What follows is a table of 14 crystals that contain tin with their mean nearest-neighbour distance, formation energy and density. None of the values is measured. All were calculated at the PBE level using VASP.

```json
[
  {"crystal": "ZrTiSiSnO8", "structure": "P-1", "mean nearest-neighbour distance (Å)": 1.90, "formation energy (eV/atom)": -2.566, "density (g/cm³)": 5.2},
  {"crystal": "GeSnPb6C4", "structure": "C2", "mean nearest-neighbour distance (Å)": 2.44, "formation energy (eV/atom)": 1.177, "density (g/cm³)": 8.4},
  {"crystal": "Ge3Sn4Pb3", "structure": "Imm2", "mean nearest-neighbour distance (Å)": 2.78, "formation energy (eV/atom)": 0.164, "density (g/cm³)": 6.3},
  {"crystal": "Ge3SnPb2", "structure": "I-4m2", "mean nearest-neighbour distance (Å)": 2.75, "formation energy (eV/atom)": 0.183, "density (g/cm³)": 6.4},
  {"crystal": "Cd3SnTe4", "structure": "I4/mmm", "mean nearest-neighbour distance (Å)": 3.07, "formation energy (eV/atom)": -0.292, "density (g/cm³)": 6.8},
  {"crystal": "Mg2InSn", "structure": "Cmmm", "mean nearest-neighbour distance (Å)": 3.19, "formation energy (eV/atom)": -0.117, "density (g/cm³)": 4.9},
  {"crystal": "SiSn8C", "structure": "Imm2", "mean nearest-neighbour distance (Å)": 2.64, "formation energy (eV/atom)": 0.385, "density (g/cm³)": 5.4},
  {"crystal": "Mg4SnN4", "structure": "P-43m", "mean nearest-neighbour distance (Å)": 2.10, "formation energy (eV/atom)": -0.296, "density (g/cm³)": 3.7},
  {"crystal": "GeSn3Pb2", "structure": "Imm2", "mean nearest-neighbour distance (Å)": 2.85, "formation energy (eV/atom)": 0.146, "density (g/cm³)": 6.3},
  {"crystal": "Na2SnPbI6", "structure": "P4/m", "mean nearest-neighbour distance (Å)": 3.26, "formation energy (eV/atom)": -0.852, "density (g/cm³)": 4.1},
  {"crystal": "Ge2SnN4", "structure": "Cc", "mean nearest-neighbour distance (Å)": 1.88, "formation energy (eV/atom)": 0.175, "density (g/cm³)": 5.9},
  {"crystal": "Rb2Sn2I3Cl3", "structure": "Pmmm", "mean nearest-neighbour distance (Å)": 3.13, "formation energy (eV/atom)": -1.189, "density (g/cm³)": 3.5},
  {"crystal": "Rb2SnCl6", "structure": "P4/mnc", "mean nearest-neighbour distance (Å)": 2.72, "formation energy (eV/atom)": -1.515, "density (g/cm³)": 2.9},
  {"crystal": "Ge3SnSe4", "structure": "Cmmm", "mean nearest-neighbour distance (Å)": 2.85, "formation energy (eV/atom)": -0.257, "density (g/cm³)": 5.7}
]
```

As a rule, though not a strict one, the crystals with a higher formation energy are also those with a higher density. SiSn8C does not fit this tendency: its formation energy is higher than that of Cd3SnTe4 (0.385 eV/atom against −0.292 eV/atom), yet its density is lower (5.4 g/cm³ against 6.8 g/cm³).

Of all the crystals listed, GeSnPb6C4 has the highest formation energy (1.177 eV/atom) and ZrTiSiSnO8 the lowest (−2.566 eV/atom). Compare Cd3SnTe4 with Mg4SnN4. The formation energy is almost equal (−0.292 eV/atom against −0.296 eV/atom), while the density is 6.8 g/cm³ for the one and 3.7 g/cm³ for the other.